Net spin moment per atom and density of states near the Fermi level of films that contain phosphorus

The table lists the net spin moment per atom and density of states near the Fermi level of 7 films that contain phosphorus. All values were calculated with PBEsol in SIESTA 5.4.2.

```json
[
  {"crystal": "SrCo2P2(101)", "crystal structure": "I4/mmm", "film": "7.1 Å", "net moment per atom (μB)": 0.00, "DOS within 0.2 eV of the Fermi level (states/eV per atom)": 0.55},
  {"crystal": "Cs2TiPCl(11-20)", "crystal structure": "P-6m2", "film": "8.5 Å", "net moment per atom (μB)": 0.20, "DOS within 0.2 eV of the Fermi level (states/eV per atom)": 0.49},
  {"crystal": "Cr3SbP2(001)", "crystal structure": "–", "film": "9 Å, Sb at the surface", "net moment per atom (μB)": 0.54, "DOS within 0.2 eV of the Fermi level (states/eV per atom)": 0.74},
  {"crystal": "LaFe2BiP(101)", "crystal structure": "–", "film": "7 Å, Bi at the surface", "net moment per atom (μB)": 0.72, "DOS within 0.2 eV of the Fermi level (states/eV per atom)": 0.63},
  {"crystal": "BaMn2AsP(101)", "crystal structure": "–", "film": "7 Å, As at the surface", "net moment per atom (μB)": 0.89, "DOS within 0.2 eV of the Fermi level (states/eV per atom)": 0.77},
  {"crystal": "BaMn2SbP(101)", "crystal structure": "–", "film": "7 Å, Sb at the surface", "net moment per atom (μB)": 0.92, "DOS within 0.2 eV of the Fermi level (states/eV per atom)": 0.77},
  {"crystal": "MnCoP(010)", "crystal structure": "Pnma", "film": "3.4 Å", "net moment per atom (μB)": 1.13, "DOS within 0.2 eV of the Fermi level (states/eV per atom)": 0.87}
]
```

- No crystal in the table has a density of states near the Fermi level above that of MnCoP(010), which is 0.87 states/eV per atom. None has a density of states near the Fermi level below that of Cs2TiPCl(11-20), which is 0.49 states/eV per atom.
- In most cases, the crystal with the larger net spin moment per atom also has the higher density of states near the Fermi level.
- Compare Cs2TiPCl(11-20) with SrCo2P2(101). The net spin moment per atom is larger for Cs2TiPCl(11-20) (0.20 μB against 0.00 μB). The density of states near the Fermi level is lower for Cs2TiPCl(11-20) (0.49 states/eV per atom against 0.55 states/eV per atom). This runs against the tendency.
- Of the crystals in the table, 3 contain manganese. For these, the density of states near the Fermi level averages 0.80 states/eV per atom. For the rest, it averages 0.60 states/eV per atom.